Surface energy and mean nearest-neighbour distance across films that contain oxygen

For 11 films that contain oxygen, I give the surface energy and mean nearest-neighbour distance below. These are calculated values, obtained with SevenNet-l3i5 as implemented in SevenNet 0.13.0.

\begin{tabular}{lrrrr}
\hline
crystal & crystal structure & film & surface energy (J/m²) & mean nearest-neighbour distance (Å) \\
\hline
SiO2(110) & C222\_1 & 13.2 Å & 1.725 & 1.59 \\
CdSO4(100) & Pmn2\_1 & 16.4 Å & 0.322 & 1.62 \\
Li2GeO3(110) & Cmc2\_1 & 14.3 Å & 0.872 & 1.81 \\
TiO2(100) & rutile & 9.3 Å & 0.624 & 1.85 \\
HfTiO4(001) & P-42\_1m & 12.3 Å & 1.724 & 1.91 \\
MgZn3O4(11-20) & P3m1 & 8.1 Å & 0.996 & 1.95 \\
YNbO4(010) & C2/c & 10.9 Å & 0.979 & 1.96 \\
TiTaO4(010) & Cmmm & 13.6 Å & 0.519 & 1.98 \\
HfO2(001) & P2\_1/c & 7.8 Å & 1.223 & 1.99 \\
Zr3O2(10-11) & R-3c & 9.2 Å & 0.674 & 2.21 \\
Ca3CdO4(110) & P4/mmm & 11.9 Å & 0.597 & 2.37 \\
\hline
\end{tabular}

Of all entries, Ca3CdO4(110) shows the largest mean nearest-neighbour distance, 2.37 Å. At the other end is SiO2(110), with 1.59 Å. Across this table, knowing the surface energy says little about the mean nearest-neighbour distance. With surface energies of 1.725 J/m² and 1.724 J/m², SiO2(110) and HfTiO4(001) are almost alike. Their mean nearest-neighbour distances, 1.59 Å and 1.91 Å, are not.